## The density, formation energy and volume per atom of crystals that contain germanium

None of the values in this table are measured. The density, formation energy and volume per atom of these 15 crystals that contain germanium come from PBE calculations carried out in VASP 6.6.1. The mean atomic mass follows from the formula of each crystal and was not calculated.

\begin{tabular}{lrrrrr}
\hline
crystal & structure & density (g/cm³) & formation energy (eV/atom) & volume per atom (Å³) & mean atomic mass (u) \\
\hline
Si2GeCO8 & P3 & 2.642 & -1.979 & 14.1 & 22.4 \\
Ti2VGeO8 & Cmm2 & 4.673 & -2.478 & 10.3 & 28.9 \\
ScInSiGeO7 & C2 & 4.447 & -2.389 & 12.6 & 33.9 \\
HfSi2GeO8 & P3 & 3.134 & -2.614 & 19.2 & 36.3 \\
Zr2GeO6 & I4/mmm & 6.050 & -2.516 & 10.7 & 39.0 \\
GeSn3O8 & Immm & 6.473 & -1.605 & 11.9 & 46.4 \\
Ga2GeS4 & I-4m2 & 4.162 & -0.301 & 19.4 & 48.6 \\
ZnGeP2 & I-42d & 4.049 & -0.224 & 20.5 & 50.0 \\
GeSn5N8 & R-3m & 7.048 & 0.228 & 13.1 & 55.6 \\
Si5GeSn2 & Cmm2 & 3.852 & 0.115 & 24.3 & 56.3 \\
GeSn2P4 & P2\_1/m & 3.656 & 0.244 & 28.2 & 62.0 \\
SiGeSn & Pm & 4.592 & 0.094 & 26.4 & 73.1 \\
Ge4TeSe3 & R3m & 5.426 & -0.178 & 25.1 & 81.9 \\
Ge2Sb2Te2Se2S & Cm & 5.187 & -0.120 & 29.7 & 92.7 \\
GePbTeS & Pmmn & 6.694 & -0.271 & 27.3 & 109.9 \\
\hline
\end{tabular}

The largest volume per atom in the table belongs to Ge2Sb2Te2Se2S, at 29.7 Å³, and the smallest to Ti2VGeO8, at 10.3 Å³. You will see that volume per atom and mean atomic mass tend to rise together: where the volume per atom is larger, the mean atomic mass is mostly higher as well. The tendency does not hold everywhere. Take Si2GeCO8 and Zr2GeO6: Si2GeCO8 has the larger volume per atom, 14.1 Å³ against 10.7 Å³, but its mean atomic mass of 22.4 u is lower than the 39.0 u of Zr2GeO6.

These results do not tell us whether each crystal can be made. Some of them exist only as calculations.